Electron affinity, ionisation energy and band gap for films that contain silicon

This table holds calculated electron affinity, ionisation energy and band gap for 6 films that contain silicon. The calculations used HISS as implemented in the unnamed plane-wave code. Geometries come from an earlier relaxation with HSE06.

| crystal | crystal structure | film | electron affinity (eV) | ionisation energy (eV) | band gap (eV) |
|---|---|---|---|---|---|
| MgSiO3(110) | Cmcm | 5.2 Å | 2.15 | 8.6 | 6.4 |
| ZnSiO3(11-20) | R-3 | 9.5 Å | 3.16 | 8.9 | 5.8 |
| CdSiN2(010) | Pna2_1 | 10.0 Å | 3.32 | 6.6 | 3.3 |
| Ag2SiSe3(100) | Cmc2_1 | 6.0 Å | 3.43 | 6.3 | 2.9 |
| Cu2SiS3(110) | Cmc2_1 | 16.3 Å | 3.46 | 6.4 | 3.0 |
| Cd2SiSnP4(100) | I-4 | 8.6 Å | 3.92 | 5.6 | 1.7 |

Range of the band gap: from 1.7 eV for Cd2SiSnP4(100) to 6.4 eV for MgSiO3(110). In most cases, the band gap is smaller where the electron affinity is larger. Cu2SiS3(110) has a larger electron affinity than Ag2SiSe3(100) (3.46 eV against 3.43 eV). Its band gap is nevertheless larger: 3.0 eV against 2.9 eV.